Calculated formation energy and lattice parameter a for crystals of space group P3m1 that contain sulfur

This table reports calculated formation energy and lattice parameter a for 14 crystals of space group P3m1 that contain sulfur. The calculations used LDA in Quantum ESPRESSO.

```
crystal	formation energy (eV/atom)	a (Å)
Hg2SeS	-0.1964	4.20
GeSeS	-0.2291	3.47
In4TeSeS2	-0.4580	3.97
ZnHgSeS	-0.4580	4.01
Zn3CdTe2S2	-0.4873	4.04
Cd6Te2SeS3	-0.4994	4.26
Ga4TeSeS2	-0.5253	3.71
WMoTeS3	-0.7963	3.21
WMoSe2S2	-0.8554	3.19
TaWSeS3	-1.0182	3.23
HfSeS	-1.5216	3.61
BaHfS3	-1.7437	4.39
CaHfS3	-1.7571	4.26
SrHfS3	-1.7774	4.33
```

The smallest lattice parameter a in the table is that of WMoSe2S2 (3.19 Å), and the largest lattice parameter a is that of BaHfS3 (4.39 Å). Within the present data, the lattice parameter a gives no clear indication of the formation energy.

The 3 crystals that contain tungsten have a mean lattice parameter a of 3.21 Å, the others one of 4.02 Å. For CaHfS3 4.26 Å, SrHfS3 4.33 Å, BaHfS3 4.39 Å, which differ only in one element taken down a group, the lattice parameter a grows steadily.